Calculations with PBEsol, carried out in the unnamed plane-wave code, gave the maximum atomic spin moments of 12 crystals of space group P4/mmm that contain platinum shown in the table. The mean atomic mass column was determined from the composition alone and did not depend on the calculations.

```
crystal     max. spin moment of an atom (μB)  mean atomic mass (u)
MnFePt6                                3.745                 160.2
FeCuPt2                                3.157                 127.4
MnFePt2                                3.141                 125.2
FePt                                   2.884                 125.5
Fe4CoPt5                               2.878                 125.8
Fe6AuPt                                2.659                  90.9
Fe6AgPt                                2.657                  79.8
Fe5Ni4Pt                               2.639                  70.9
Fe5Cu4Pt                               2.613                  72.8
Fe4CoNi2Pt                             2.612                  74.3
Fe6CuPt                                2.482                  74.2
Ni5Pd2Pt                               0.781                  87.7
```

The maximum atomic spin moment was largest for MnFePt6 (3.745 μB) and smallest for Ni5Pd2Pt (0.781 μB). On the whole, the maximum atomic spin moment and the mean atomic mass rose together: crystals whose maximum atomic spin moment was larger mostly also had a higher mean atomic mass. For Fe5Ni4Pt and Ni5Pd2Pt, the relation was reversed: Fe5Ni4Pt had the larger maximum atomic spin moment (2.639 μB, compared with 0.781 μB), yet its mean atomic mass (70.9 u) was lower than that of Ni5Pd2Pt (87.7 u).